Results for crystals of three elements: effective hole mass and effective electron mass

The following table covers 8 crystals of three elements. It shows their calculated effective hole mass and effective electron mass, obtained with AM05 in Quantum ESPRESSO 7.5. These results rest on structures relaxed with PBE, which is another method than the one used here. Keep in mind that the mean atomic mass is fixed by the formula. It is not an outcome of the calculations.

| crystal | hole mass (mₑ) | electron mass (mₑ) | mean atomic mass (u) |
|---|---|---|---|
| TiSiO4 (Cmmm) | 1.8 | 0.805 | 23.3 |
| Si3GeO8 (P3) | 1.9 | 0.662 | 23.7 |
| SiGeO4 (P6_3) | 2.2 | 0.563 | 27.5 |
| LuYO3 (P3m1) | 0.8 | 0.465 | 62.4 |
| HgSO4 (F-43m) | 6.5 | 0.432 | 49.4 |
| Lu2InN3 (Immm) | 0.6 | 0.360 | 84.5 |
| Al4Sb3As (P-43m) | 0.2 | 0.170 | 68.5 |
| Ga4As3P (Cm) | 0.1 | 0.027 | 66.8 |

Most crystals with a higher mean atomic mass have a smaller effective electron mass. This is a tendency, not a strict rule. Lu2InN3 and Ga4As3P go against this tendency. Lu2InN3 has the higher mean atomic mass of the two (84.5 u and 66.8 u), but its effective electron mass of 0.360 mₑ is larger than that of Ga4As3P, which is 0.027 mₑ. The effective electron mass is largest for TiSiO4 (0.805 mₑ) and smallest for Ga4As3P (0.027 mₑ). The 5 crystals that contain oxygen have a mean effective electron mass of 0.585 mₑ. For the rest, the mean is 0.186 mₑ.